Here, 16 point defects in crystals that contain indium are listed with their change in volume per atom and distance to the site's neighbours. Each value was computed with SevenNet-l3i5 in SevenNet.

| crystal | crystal structure | defect | change in volume (%) | mean distance to neighbours (Å) |
|---|---|---|---|---|
| In2CS | R3m | Ti-doped, cell of 28 atoms | −1.2 | 2.045 |
| AlInCu2S4 | I-4 | Zn-doped, cell of 32 atoms | 0.8 | 2.363 |
| AlInO2 | P6_3/mmc | Cd-doped, cell of 32 atoms | −0.3 | 2.404 |
| InCuO2 | P6_3/mmc | Pb-doped, cell of 32 atoms | 3.1 | 2.416 |
| Al3InAs4 | Cm | 8.33% Zn | −0.2 | 2.521 |
| In4SbAs3 | P-43m | 6.25% Cd | −0.4 | 2.703 |
| AlInSbAs | P3m1 | 11.1% Sn | 1.4 | 2.733 |
| Ga2InSb2As | P3m1 | Se-doped, cell of 24 atoms | 1.3 | 2.757 |
| AlIn2Sb3 | P3m1 | 25% Ge | −1.9 | 2.769 |
| In4Sb3As | Amm2 | 12.5% Cd | −0.7 | 2.783 |
| GaIn3P4 | P-43m | 12.5% Te | 4.8 | 2.784 |
| PaInRu2 | I4/mmm | 12.5% Sn, −0.8% biaxial strain in the (001) plane | 0.2 | 2.944 |
| GaIn4Sb5 | R3m | 20% Te | 2.3 | 3.009 |
| AlInTe3 | R-3 | Pb-doped, cell of 30 atoms | 2.8 | 3.169 |
| Zr2InC | P6_3/mmc | 25% Al | −1.3 | 3.211 |
| In | bcc | Pb-doped, cell of 32 atoms | 0.5 | 3.377 |

The largest distance to the site's neighbours in the table belongs to Pb-doped In (3.377 Å). The smallest distance to the site's neighbours belongs to Ti-doped In2CS (2.045 Å). There is no obvious pattern linking the distance to the site's neighbours to the change in volume per atom in these data. The distance to the site's neighbours of Cd-doped AlInO2 (2.404 Å) is almost equal to that of Pb-doped InCuO2 (2.416 Å). Yet the change in volume per atom differs clearly, with −0.3 % for Cd-doped AlInO2 and 3.1 % for Pb-doped InCuO2.